The table lists band gap, density and volume per atom for 11 crystals that contain arsenic. All values were calculated at the r2SCAN+rVV10 level with the unnamed code.

| crystal | structure | band gap (eV) | density (g/cm³) | volume per atom (Å³) |
|---|---|---|---|---|
| BiAsTe2 | P3m1 | 0.000 | 7.33 | 30.52 |
| Sb2As4Te8S | C2/m | 0.295 | 6.11 | 28.94 |
| Sc4InBAs6 | P3m1 | 0.216 | 4.30 | 24.27 |
| Al3GaInAs5 | R3m | 0.958 | 4.48 | 23.71 |
| GaBAs2 | P-6m2 | 0.328 | 4.20 | 22.77 |
| AlGaAsP | R3m | 1.700 | 3.93 | 21.42 |
| In2Sb3As4N3 | P3m1 | 0.000 | 6.24 | 20.77 |
| BaFe2As2 | I4/mmm | 0.000 | 6.90 | 19.19 |
| Ga3Sb2As3N4 | P3m1 | 0.000 | 5.92 | 17.13 |
| AlBAs2 | P-3m1 | 0.000 | 4.91 | 15.85 |
| Al2B2AsN3 | Pmm2 | 1.255 | 2.88 | 13.88 |

For the 4 entries that contain aluminium, the mean band gap is 0.978 eV. It is 0.120 eV for all other entries. In most cases, the higher the density, the smaller the band gap. Sb2As4Te8S and AlBAs2 do not follow this tendency. The density of Sb2As4Te8S is higher (6.11 g/cm³ vs. 4.91 g/cm³), yet its band gap is larger than that of AlBAs2 (0.295 eV vs. 0.000 eV). Some of these crystals exist only on paper. Calculations of this kind cannot show which of them can be made.